### Crystals that contain silver, computed Young's modulus, maximum zone-centre phonon frequency without LO shift, minimum optical phonon frequency and mean nearest-neighbour distance

The table below lists the Young's modulus, maximum zone-centre phonon frequency without LO shift, minimum optical phonon frequency and mean nearest-neighbour distance of 13 crystals that contain silver, calculated with PET-OMat-S in UPET.

\begin{tabular}{lrrrrr}
\hline
crystal & structure & Young's modulus (GPa) & max. phonon at Γ, no LO shift (cm⁻¹) & min. optical phonon at Γ (cm⁻¹) & mean nearest-neighbour distance (Å) \\
\hline
AlAgRhRu & F-43m & 136.13 & 255 & 128 & 2.677 \\
CoAgPdSn & Pm & 68.82 & 199 & 70 & 2.669 \\
AgAu2Sb & P-6m2 & 31.06 & 151 & 69 & 2.803 \\
TiAl4Ag2Mo & P4/mmm & 95.42 & 298 & 66 & 2.727 \\
TaAgIrMo & Pmm2 & 151.82 & 223 & 60 & 2.803 \\
Li4InAgSn2 & R-3m & 35.77 & 329 & 52 & 2.834 \\
Th2Ag & I4/mcm & 49.38 & 151 & 48 & 3.124 \\
Ag3Pt & Pnnm & 97.53 & 178 & 46 & 2.869 \\
Al2AgAsSe2 & I-4m2 & 61.72 & 381 & 45 & 2.492 \\
Sm2AgAuSb4 & P-4m2 & 78.89 & 146 & 42 & 3.030 \\
Al5CoAg2 & P-3m1 & 75.09 & 333 & 41 & 2.672 \\
CuAg5Sn2 & Pmm2 & 34.46 & 147 & 31 & 2.907 \\
HfAg3 & P6\_3/mmc & 80.89 & 158 & 27 & 2.937 \\
\hline
\end{tabular}

No clear relation between the maximum zone-centre phonon frequency without LO shift and the Young's modulus is apparent in this table.